**Computed transverse speed of sound and mean nearest-neighbour distance of crystals that contain calcium**

We consider 14 crystals that contain calcium. Their transverse speed of sound and mean nearest-neighbour distance were computed in UPET at the PET-MAD-S 1.6 level and are listed below.

```
crystal                transverse speed of sound (km/s)  mean nearest-neighbour distance (Å)
CaLi (CsCl type)                                  2.873                               3.4503
CaPd2 (cubic Laves)                               2.155                               2.8761
Ca2InAg (Amm2)                                    2.058                               3.0830
BaCaSi4 (C222_1)                                  2.835                               2.6563
SrCaMg4 (P6_3mc)                                  2.944                               3.3489
SrCa2F6 (I4/mmm)                                  3.351                               2.3926
CaPb2 (Pnma)                                      1.047                               3.2580
CaHgBi (half-Heusler)                             0.562                               3.1040
CaB6 (Pm-3m)                                      6.059                               1.8616
CaPbF4 (R-3m)                                     2.256                               2.4023
CaMgInAgSe4 (I-4)                                 1.497                               2.6200
SrCa3Mg8 (P3m1)                                   3.121                               3.3114
Sr3CaS4 (Pm-3m)                                   3.279                               2.9857
CaPbF4 (P2_1/m)                                   1.887                               2.3447
```

The mean nearest-neighbour distance spans a range from 1.8616 Å for CaB6 to 3.4503 Å for CaLi. Knowing the mean nearest-neighbour distance of a crystal in this table does not tell us much about its transverse speed of sound.